# A table of tin-doped crystals with distance to the site's neighbours and change in volume per atom

We ran MACE-MPA-0 in MACE on 9 tin-doped crystals. What came out is the distance to the site's neighbours and change in volume per atom you see in the table.

| crystal | crystal structure | defect | mean distance to neighbours (Å) | change in volume (%) |
|---|---|---|---|---|
| LaTiO3 | Pnma | Sn-doped, cell of 40 atoms | 2.3014 | 3.8 |
| LaRhSi | P2_13 | Sn-doped, cell of 24 atoms | 2.5810 | 2.1 |
| LiNbO3 | R-3 | Sn-doped, cell of 40 atoms | 2.1087 | 1.9 |
| CdTe | wurtzite | Sn-doped, cell of 36 atoms | 3.1329 | 1.7 |
| AlGa2N3 | P3m1 | Sn-doped, cell of 48 atoms | 2.0630 | 1.5 |
| AlGa5As6 | Pm | Sn-doped, cell of 24 atoms | 2.6309 | 1.5 |
| BaSrTi2O6 | Cm | Sn-doped, cell of 30 atoms | 2.0715 | 1.3 |
| GeTe | R3m | Sn-doped, cell of 54 atoms | 3.1571 | 0.6 |
| BiFeO3 | R3c | Sn-doped, cell of 30 atoms | 2.1619 | −1.4 |

What about the change in volume per atom and the distance to the site's neighbours? In this table I don't see a clear link between them.